Crystals of space group P4/mmm: minimum optical phonon frequency, Debye temperature, elastic constant C12 and elastic constant C13

Calculated with MACE-MPA-0 in MACE, the minimum optical phonon frequency, Debye temperature, elastic constant C12 and elastic constant C13 of 13 crystals of space group P4/mmm are listed here.

| crystal | min. optical phonon at Γ (cm⁻¹) | elastic Debye temperature (K) | C12 (GPa) | C13 (GPa) |
|---|---|---|---|---|
| ZrHfMo2N4 | -80.31 | 456 | 288 | 151.78 |
| Hf2TaNbC4 | 111.79 | 612 | 212 | 138.02 |
| HfTaSiC | -110.04 | 413 | 200 | 67.73 |
| LaTiSO2 | -151.65 | 420 | 160 | 76.82 |
| Nb2MnFe | 116.07 | 394 | 159 | 150.78 |
| SrAl2PbO6 | -69.89 | 447 | 108 | 91.31 |
| Ba2CaHf3O9 | -131.02 | 465 | 92 | 85.03 |
| Ba3ZrHf2O9 | 65.68 | 475 | 86 | 85.82 |
| YPbPO | -185.54 | 287 | 86 | 54.22 |
| Rb2TaNbO6 | -242.64 | 571 | 82 | 81.25 |
| Hf2VCo | 73.96 | 287 | 82 | 75.91 |
| YPbPTe | -58.30 | 213 | 51 | 20.78 |
| Li6BrClO2 | 100.25 | 564 | 37 | 36.25 |

Elastic constant C12 ranges from 37 GPa for Li6BrClO2 to 288 GPa for ZrHfMo2N4. Crystals with a higher elastic constant C12 mostly have a higher elastic constant C13 as well. The tendency fails for HfTaSiC and Ba3ZrHf2O9: elastic constant C12 200 GPa against 86 GPa, elastic constant C13 67.73 GPa against 85.82 GPa. The crystal with the higher elastic constant C12, HfTaSiC, has the lower elastic constant C13. The 7 crystals that contain oxygen have a mean elastic constant C12 of 93 GPa, the others one of 165 GPa. The table lists some phonon frequencies as negative. These are imaginary frequencies and show that this form of the structure is not stable.